The table collects HSE06 results from the unnamed code for the mean nearest-neighbour distance and band gap of 11 crystals of four elements.

```
crystal	structure	mean nearest-neighbour distance (Å)	band gap (eV)
TaVSi2P2	P4mm	2.47	0.00
Ti2MoSi4Ge2	C222	2.54	0.00
Ti3Ta3SiGe2	P-62m	2.58	0.00
SrTaNiAs2	I-4m2	2.66	0.00
Ta3Mo3C4N2	P2	2.19	0.00
SrCaLiPt	Cm	2.82	0.00
ZnGaCuSe3	Cm	2.41	1.17
ZnAl4As4Se	R3m	2.44	2.14
Zn3Cd2SeS4	I-4m2	2.43	2.28
Mg4ZnNi3O8	P-6m2	2.01	2.78
Rb2KNb3O9	P3m1	2.05	4.13
```

A larger mean nearest-neighbour distance largely goes together with a smaller band gap, though not for every pair of crystals. The tendency does not hold for ZnAl4As4Se and Ta3Mo3C4N2. With a mean nearest-neighbour distance of 2.44 Å, ZnAl4As4Se exceeds Ta3Mo3C4N2 (2.19 Å) in this respect, but its band gap of 2.14 eV is larger than that of Ta3Mo3C4N2, which is 0.00 eV. SrCaLiPt has the largest mean nearest-neighbour distance in the table (2.82 Å), and Mg4ZnNi3O8 has the smallest mean nearest-neighbour distance (2.01 Å). Although the mean nearest-neighbour distance of TaVSi2P2 (2.47 Å) is close to that of ZnAl4As4Se (2.44 Å), the two differ clearly in band gap, with 0.00 eV and 2.14 eV.